**Point defects in crystals that contain nickel: change in volume per atom, distance to the site's neighbours and density of states near the Fermi level**

Below are HISS results for 9 point defects in crystals that contain nickel. The calculations were run in the unnamed plane-wave code and give the change in volume per atom, distance to the site's neighbours and density of states near the Fermi level of each crystal.

| crystal | crystal structure | defect | change in volume (%) | mean distance to neighbours (Å) | DOS within 0.4 eV of the Fermi level (states/eV per atom) |
|---|---|---|---|---|---|
| NiSi2 | fluorite | Mn-doped, cell of 24 atoms | 0.4 | 2.4011 | 0.1 |
| Al3Ni2 | P-3m1 | Sn-doped, cell of 30 atoms | 1.5 | 2.7282 | 0.2 |
| AlGa8Ni6 | R-3 | Zn-doped, cell of 30 atoms | 0.1 | 2.4375 | 0.2 |
| CaAl2Ni3 | P6/mmm | Ba-doped, cell of 36 atoms | 1.9 | 3.2459 | 0.3 |
| HfNi2Si2 | I4/mmm | Ge-doped, cell of 45 atoms | 0.4 | 2.3027 | 0.3 |
| AlNi | CsCl type | Sc-doped, cell of 32 atoms | 4.1 | 2.6821 | 0.3 |
| Ni2Ge | P6_3/mmc | Fe-doped, cell of 36 atoms | 0.7 | 2.5358 | 0.3 |
| Ni4W | I4/m | Pt-doped, cell of 30 atoms | 1.7 | 2.5710 | 0.5 |
| V3Ni | Pm-3n | Ti-doped, cell of 32 atoms | 1.2 | 2.7103 | 0.7 |

The change in volume per atom of Sc-doped AlNi is the largest in this set, at 4.1 %. At the other end, Zn-doped AlGa8Ni6 has a change in volume per atom of 0.1 %. The distance to the site's neighbours generally increases with the change in volume per atom. This holds for most, though not necessarily all, of the crystals. Sc-doped AlNi and Sn-doped Al3Ni2 run against this trend. Sc-doped AlNi has the larger change in volume per atom (4.1 % against 1.5 %). Yet its distance to the site's neighbours is smaller, at 2.6821 Å against 2.7282 Å.